The table below collects the density of states near the Fermi level and volume per atom for 9 crystals of space group C2/m. Every value comes from a PBEsol calculation carried out in SIESTA.

<table>
<tr><th>crystal</th><th>DOS within 0.2 eV of the Fermi level (states/eV per atom)</th><th>volume per atom (Å³)</th></tr>
<tr><td>RhRu5</td><td>1.04</td><td>13.449</td></tr>
<tr><td>Ag3AuSn4</td><td>0.36</td><td>22.842</td></tr>
<tr><td>Hg2Sn2Te3Se</td><td>0.27</td><td>27.945</td></tr>
<tr><td>CoCu2</td><td>0.95</td><td>11.054</td></tr>
<tr><td>MoAs2</td><td>0.37</td><td>16.907</td></tr>
<tr><td>Al5In</td><td>0.41</td><td>17.709</td></tr>
<tr><td>Cu3AuSn4</td><td>0.32</td><td>19.600</td></tr>
<tr><td>Hf3As4</td><td>0.22</td><td>21.377</td></tr>
<tr><td>Co2Cu</td><td>0.89</td><td>10.716</td></tr>
</table>

The densities of states near the Fermi level and volumes per atom in the table broadly move in opposite directions, so that a crystal with a higher density of states near the Fermi level usually has a smaller volume per atom. Set against Co2Cu, RhRu5 breaks the pattern: with 1.04 states/eV per atom its density of states near the Fermi level is higher than the 0.89 states/eV per atom of Co2Cu, but with 13.449 Å³ its volume per atom is larger than the 10.716 Å³ of Co2Cu.